Listed below are 10 crystals that contain antimony with their minimum optical phonon frequency, transverse speed of sound and shear modulus. All values were computed with MACE-MPA-0 using MACE 0.3.16.

```
crystal             min. optical phonon at Γ (cm⁻¹)  transverse speed of sound (km/s)  shear modulus (GPa)
Y4SbClO4 (P2/m)                              −62.47                              2.60                34.59
GaIn4Sb3As2 (R3m)                             26.13                              1.90                19.45
Al8Sb3As3P2 (P3m1)                            31.24                              2.93                31.12
Al5SbAs5P (Cm)                                37.13                              2.37                21.68
InCdSbS (R3m)                                 37.31                              1.79                16.16
AlGaIn2Sb4 (Pmm2)                             45.45                              2.01                20.71
MnSnSbN (P3m1)                                51.23                              1.16                 8.12
Mn2NiPdSb2 (R3m)                              68.96                              2.18                36.39
InNi2CuSb (P3m1)                              76.67                              2.30                45.27
RbKSb2O6 (P4/mmm)                            121.74                              4.06                94.90
```

The highest shear modulus in the table belongs to RbKSb2O6 (94.90 GPa), the lowest to MnSnSbN (8.12 GPa). Where the transverse speed of sound is higher, the shear modulus is mostly higher too. Al8Sb3As3P2 and InNi2CuSb depart from this. Al8Sb3As3P2 has the higher transverse speed of sound (2.93 km/s against 2.30 km/s), yet its shear modulus is lower (31.12 GPa against 45.27 GPa).

Negative entries in the table denote imaginary phonon frequencies. Their presence indicates that the structure is not stable in this form. Some of these crystals exist only on paper. Calculations of this kind do not show which of them can be made.